Table of volume per atom, minimum direct gap and density for crystals of space group P2_1/c

For 9 crystals of space group P2_1/c I ran PBE calculations in VASP to get the volume per atom, minimum direct gap and density. The values are in the table. Unlike the other columns, the mean atomic mass is not computed but read off the formula.

```
crystal   volume per atom (Å³)  minimum direct gap (eV)  mean atomic mass (u)  density (g/cm³)
TaNO                      10.9                     2.16                  70.3            10.72
HfS2                      20.3                     1.20                  80.9             6.60
Ba2Sb2O5                  18.5                     1.83                  66.5             5.97
LaNbO4                    14.4                     2.17                  49.3             5.68
AgP2                      19.3                     0.67                  56.6             4.88
MgBeSe4                   20.1                     1.34                  58.2             4.81
KSb                       39.8                     0.67                  80.4             3.35
Mg3P2O8                   12.6                     5.16                  20.2             2.66
K6Si2O7                   17.8                     3.50                  26.9             2.51
```

KSb has the largest volume per atom in the table (39.8 Å³), and TaNO has the smallest volume per atom (10.9 Å³). As a rough rule, a larger minimum direct gap comes with a smaller volume per atom in these crystals. One exception is K6Si2O7: its minimum direct gap is larger than that of TaNO (3.50 eV against 2.16 eV), yet its volume per atom is larger (17.8 Å³ against 10.9 Å³). I split the table: the 5 crystals that contain oxygen average 14.8 Å³ in volume per atom, the remaining ones 24.9 Å³.